Here we summarize PBEsol calculations in VASP of the maximum gap near the Fermi level, distance to the site's neighbours and substitution energy for 9 point defects in crystals that contain indium.

| crystal | crystal structure | defect | max. gap near the Fermi level (eV) | mean distance to neighbours (Å) | substitution energy (eV) |
|---|---|---|---|---|---|
| ScInN2 | R-3m | O-doped, cell of 28 atoms | 2.0 | 2.3379 | -1.8 |
| Y2ScInN4 | I-4m2 | Sn-doped, cell of 32 atoms | 0.8 | 2.3209 | 0.5 |
| ScAl2InN4 | R3m | Ge-doped, cell of 32 atoms | 0.8 | 2.1873 | 0.7 |
| LiTi2InO6 | R3 | Sn-doped, cell of 40 atoms | 2.9 | 2.1498 | 1.0 |
| Al3InAs3P | Cm | Cd-doped, cell of 32 atoms | 1.2 | 2.5906 | 1.0 |
| AlGa2InO6 | R3 | Sn-doped, cell of 40 atoms | 2.3 | 2.1696 | 1.4 |
| AlGaInP3 | Imm2 | Ge-doped, cell of 30 atoms | 1.1 | 2.5103 | 1.9 |
| ScAlIn2O6 | R3 | Ti-doped, cell of 40 atoms | 2.7 | 2.0193 | 1.9 |
| Ga3InN4 | P3m1 | Sn-doped, cell of 32 atoms | 0.5 | 2.0770 | 2.0 |

Knowing the distance to the site's neighbours of a crystal here tells you little about its maximum gap near the Fermi level. Of all the crystals listed, Sn-doped LiTi2InO6 has the largest maximum gap near the Fermi level (2.9 eV) and Sn-doped Ga3InN4 the smallest (0.5 eV). For the defect energies, the defects are neutral and atoms are exchanged with the pure elements.